### Results for crystals that contain cadmium: density of states near the Fermi level and volume per atom

This table contains calculated values of density of states near the Fermi level and volume per atom for 10 crystals that contain cadmium. The calculations used PBEsol and were carried out in GPAW.

```
crystal,structure,DOS within 0.2 eV of the Fermi level (states/eV per atom),volume per atom (Å³)
CaCd2,I4/mmm,0.42,24.4
InCd,Pmmn,0.43,23.0
CdSnAsP,R3m,0.24,26.7
K2Ga3Cd3,R3m,0.37,23.3
Li2CdSnPb2,R3m,0.33,23.4
LaCdCuAu,F-43m,0.88,21.1
BaGa2CdPd,P4/nmm,0.65,22.4
Cd2Pb,antifluorite,0.32,27.9
Cd3SnTe2Se2,C2/m,0.13,25.4
HfCd2,cubic Laves,1.23,20.0
```

Volume per atom and density of states near the Fermi level tend to move in opposite directions in this table. The tendency does not hold for Cd2Pb compared with Cd3SnTe2Se2. Although the volume per atom of Cd2Pb is larger (27.9 Å³ against 25.4 Å³), its density of states near the Fermi level, 0.32 states/eV per atom, is higher than the 0.13 states/eV per atom of Cd3SnTe2Se2. Of all entries, Cd2Pb has the largest volume per atom, 27.9 Å³, and HfCd2 the smallest, 20.0 Å³.